This table collects 6 crystals that contain germanium. Their refractive index at 193 nm, extinction coefficient at 589 nm and refractive index at 589 nm were calculated with VASP 6.6.1 at the r2SCAN (shifted to the G0W0@r2SCAN gap) level.

```json
[
  {"crystal": "Li8GeSnO8", "structure": "Amm2", "refractive index at 193 nm": 1.995, "extinction coefficient at 589 nm": 0.00, "refractive index at 589 nm": 1.645},
  {"crystal": "MgGeP2", "structure": "I-42d", "refractive index at 193 nm": 2.027, "extinction coefficient at 589 nm": 0.00, "refractive index at 589 nm": 3.157},
  {"crystal": "Mg3BeGe4P8", "structure": "C2", "refractive index at 193 nm": 2.153, "extinction coefficient at 589 nm": 0.00, "refractive index at 589 nm": 3.192},
  {"crystal": "MgBeGe2P4", "structure": "I-4", "refractive index at 193 nm": 2.062, "extinction coefficient at 589 nm": 0.00, "refractive index at 589 nm": 3.258},
  {"crystal": "BeGeP2", "structure": "I-42d", "refractive index at 193 nm": 2.222, "extinction coefficient at 589 nm": 0.00, "refractive index at 589 nm": 3.277},
  {"crystal": "MgBe3Ge4P8", "structure": "C2", "refractive index at 193 nm": 2.151, "extinction coefficient at 589 nm": 0.00, "refractive index at 589 nm": 3.281}
]
```

The highest refractive index at 589 nm in this set belongs to MgBe3Ge4P8 (3.281). The lowest belongs to Li8GeSnO8 (1.645). On the whole, refractive index at 589 nm and refractive index at 193 nm rise together here: a higher refractive index at 589 nm usually comes with a higher refractive index at 193 nm. The trend does not hold for MgBeGe2P4 and Mg3BeGe4P8. MgBeGe2P4 has a higher refractive index at 589 nm than Mg3BeGe4P8 (3.258 and 3.192). Its refractive index at 193 nm of 2.062 is still lower than the 2.153 of Mg3BeGe4P8.